**Density of states near the Fermi level and Fermi velocity of crystals with the Heusler structure that contain cadmium**

This table covers density of states near the Fermi level and Fermi velocity for 6 crystals with the Heusler structure that contain cadmium. The numbers come from calculations. They were run in VASP with r2SCAN. The geometries were not relaxed in this step. They had been relaxed with PBEsol before. The atomic mass column needs no calculation. The formula fixes it.

```
crystal,mean atomic mass (u),DOS within 0.2 eV of the Fermi level (states/eV per atom),mean Fermi velocity (×10⁵ m/s)
Mg2CdAg,67,0.3,13.28
MnAlCd2,77,0.4,7.25
LiCdAg2,84,0.3,12.34
MgCdAg2,88,0.2,14.40
CaLaCd2,101,0.6,5.11
CdRh2Sn,109,0.6,4.00
```

Consider the crystals that contain silver. There are 3 of them. On average their density of states near the Fermi level is 0.3 states/eV per atom, against 0.5 states/eV per atom for the others. Compare the Fermi velocity with the density of states near the Fermi level. Crystals with a higher Fermi velocity mostly have a lower density of states near the Fermi level. This is a tendency, not a rule.